# Computed distance to the site's neighbours and maximum gap near the Fermi level of point defects in crystals that contain calcium

The table lists 15 point defects in crystals that contain calcium with their distance to the site's neighbours and maximum gap near the Fermi level. We calculated these values with r2SCAN, using the unnamed plane-wave code.

```
crystal     crystal structure                      defect  mean distance to neighbours (Å)  max. gap near the Fermi level (eV)
CaF2                 fluorite                    12.5% Nb                           2.3166                                6.30
CaWO4                  I4_1/a                    12.5% Ba                           2.6446                                4.66
Ca2SnO4                  Pbam  Si-doped, cell of 28 atoms                           1.8837                                3.38
CaSc2O4                  Cmcm   Y-doped, cell of 42 atoms                           2.3384                                3.21
BaCaTi2O6                Amm2  Sr-doped, cell of 40 atoms                           2.7913                                2.55
CaV2O6                   C2/m  Se-doped, cell of 54 atoms                           2.1893                                1.90
CaGe2O5                  Pbam  Se-doped, cell of 32 atoms                           2.2974                                1.77
CaCu2S2                 P-3m1  As-doped, cell of 45 atoms                           2.3785                                1.49
CaTiGeO5                 C2/c  Bi-doped, cell of 32 atoms                           2.0895                                1.31
Ca2NCl                   R-3m  Ge-doped, cell of 28 atoms                           2.7762                                1.09
Ca2Be4As3P                 Cm  Te-doped, cell of 50 atoms                           2.5561                                0.95
Ca2Mg4AsN3                 Cm  Zn-doped, cell of 30 atoms                           2.4521                                0.91
CaP                     P-62m  As-doped, cell of 72 atoms                           2.4153                                0.59
Ca2CdHgS4                P3m1  As-doped, cell of 32 atoms                           2.7327                                0.46
Ca2AuN                   Cmcm                    12.5% Ti                           1.8597                                0.28
```

Sr-doped BaCaTi2O6 has the largest distance to the site's neighbours in the table, at 2.7913 Å. Ca2AuN with 12.5% Ti has the smallest, at 1.8597 Å. Knowing the distance to the site's neighbours of a crystal here does not indicate its maximum gap near the Fermi level in any clear way.